**Data on crystals that contain gallium: density of states near the Fermi level and Fermi velocity**

The table below lists the density of states near the Fermi level and Fermi velocity of 10 crystals that contain gallium, calculated with PBE in FLEUR MaX-R8.1. Unlike the other columns, the mean atomic mass follows from the formula alone and was not calculated.

| crystal | mean atomic mass (u) | DOS within 0.2 eV of the Fermi level (states/eV per atom) | mean Fermi velocity (×10⁵ m/s) |
|---|---|---|---|
| GaInSbP (R3m) | 84 | 0.155 | 3.63 |
| GaSbAsN (Pmm2) | 70 | 0.250 | 5.31 |
| Ga2Cu (P4/mmm) | 68 | 0.271 | 10.98 |
| GaAs (NiAs type) | 72 | 0.453 | 8.13 |
| GaPb (R-3m) | 138 | 0.453 | 12.05 |
| GaPb (CsCl type) | 138 | 0.476 | 13.33 |
| GaInTe2 (P4/mmm) | 110 | 0.479 | 7.69 |
| GaP (rock salt) | 50 | 0.553 | 8.04 |
| GaCuTe2 (R-3m) | 97 | 0.628 | 6.65 |
| SrZrGaSb (Amm2) | 93 | 0.651 | 3.42 |

For density of states near the Fermi level, the extremes are SrZrGaSb with 0.651 states/eV per atom and GaInSbP with 0.155 states/eV per atom. Sorting the entries by density of states near the Fermi level gives no recognizable pattern in the mean atomic mass.